For 9 films with (11-20) faces, the maximum atomic spin moment and density of states near the Fermi level were calculated with PBEsol using Quantum ESPRESSO 7.5 and are given below.

| crystal | crystal structure | film | max. spin moment of an atom (μB) | DOS within 0.2 eV of the Fermi level (states/eV per atom) |
|---|---|---|---|---|
| FeNiPt(11-20) | P3m1 | 5.3 Å | 3.006 | 1.107 |
| CoRu3Mo3(11-20) | R3m | 6.7 Å | 1.195 | 1.163 |
| Sc2V(11-20) | P-6m2 | 11.7 Å | 2.131 | 1.096 |
| MnSiSb2(11-20) | P3m1 | 8.1 Å | 3.191 | 0.638 |
| ZnCoSO(11-20) | P3m1 | 5.2 Å | 2.289 | 0.542 |
| CrPtTe2(11-20) | P-3m1 | 6.2 Å | 3.167 | 0.658 |
| ZrCrCN(11-20) | P3m1 | 7.6 Å | 0.860 | 0.582 |
| CoPd(11-20) | WC type | 4.0 Å | 2.062 | 1.388 |
| FeNi(11-20) | WC type | 8.6 Å | 2.945 | 0.914 |

The maximum atomic spin moment shows no clear dependence on the density of states near the Fermi level among these crystals. The largest maximum atomic spin moment in the table is found for MnSiSb2(11-20) (3.191 μB), the smallest for ZrCrCN(11-20) (0.860 μB).